Results for films with (001) faces: surface energy and mean nearest-neighbour distance

This table holds calculated surface energy and mean nearest-neighbour distance for 12 films with (001) faces. The calculations used PET-OMat-S and were run in UPET.

```
crystal       crystal structure    film  surface energy (J/m²)  mean nearest-neighbour distance (Å)
Ag(001)                     fcc  12.4 Å                   0.78                                 2.92
Mo(001)                     bcc  11.0 Å                   3.18                                 2.67
TiNiSi2(001)               Pmmn   9.7 Å                   0.98                                 2.38
GaW4S8(001)               F-43m   4.9 Å                   0.39                                 2.36
InN(001)              rock salt   7.1 Å                   0.67                                 2.32
RbBSe3(001)              P2_1/c   5.9 Å                   0.15                                 2.30
MgO(001)              rock salt   6.3 Å                   0.90                                 2.12
VC(001)               rock salt  14.4 Å                   1.00                                 2.03
Ta3N5(001)                 Cmcm  10.3 Å                   1.62                                 1.96
NiB(001)                   Cmcm   7.5 Å                   2.43                                 1.94
LiAlO2(001)            P4_12_12   7.9 Å                   1.59                                 1.77
LiO2(001)                  Pnnm   3.9 Å                   0.31                                 1.56
```

At the top of the mean nearest-neighbour distance range is Ag(001) with 2.92 Å, and at the bottom is LiO2(001) with 1.56 Å. There is no clear trend linking the surface energy to the mean nearest-neighbour distance in these results.